## Crystals of four elements: mean nearest-neighbour distance and formation energy

For 13 crystals of four elements, the table gives the mean nearest-neighbour distance and formation energy. These are calculated values, obtained with PBEsol in the unnamed plane-wave code. The mean atomic mass column is read off the formula of each crystal and was not calculated.

```
crystal,mean atomic mass (u),mean nearest-neighbour distance (Å),formation energy (eV/atom)
W3MoSi4Ge4 (I4mm),87.5,2.619,-0.263
CdCu2SiTe4 (I-42m),97.2,2.578,-0.133
Cu2AuPdSn2 (P4/nmm),111.3,2.643,-0.201
KLiMnCl6 (P312),34.9,2.380,-1.389
Al4SbAs2P (Cm),51.3,2.437,-0.358
Ga8As4P3N (R3m),60.3,2.263,-0.263
Sr2ZnMoO6 (I4/m),43.3,2.057,-2.435
Li2VGaO4 (C2/m),24.8,2.021,-2.136
HfIn2PbO4 (P-3m1),84.9,2.139,-1.596
TiRuMo2N4 (P3m1),49.6,2.099,-0.624
Zn6Te2SeS3 (Pmm2),68.6,2.410,-0.613
TiNb2VO8 (Cm),34.4,1.892,-2.669
Ti4Ni3PtSi4 (Pm),56.2,2.394,-0.956
```

Of all the crystals in the table, Cu2AuPdSn2 has the largest mean nearest-neighbour distance, 2.643 Å, and TiNb2VO8 the smallest, 1.892 Å. On the whole, the mean nearest-neighbour distance is larger where the formation energy is higher, although this is a tendency and not a strict rule. Ga8As4P3N and Zn6Te2SeS3 go against the tendency. Although the formation energy of Ga8As4P3N is higher (-0.263 eV/atom versus -0.613 eV/atom), its mean nearest-neighbour distance is smaller than that of Zn6Te2SeS3 (2.263 Å versus 2.410 Å). TiRuMo2N4 and KLiMnCl6 also go against the tendency. Although TiRuMo2N4 has the higher formation energy (-0.624 eV/atom compared with -1.389 eV/atom), its mean nearest-neighbour distance (2.099 Å) is smaller than that of KLiMnCl6 (2.380 Å).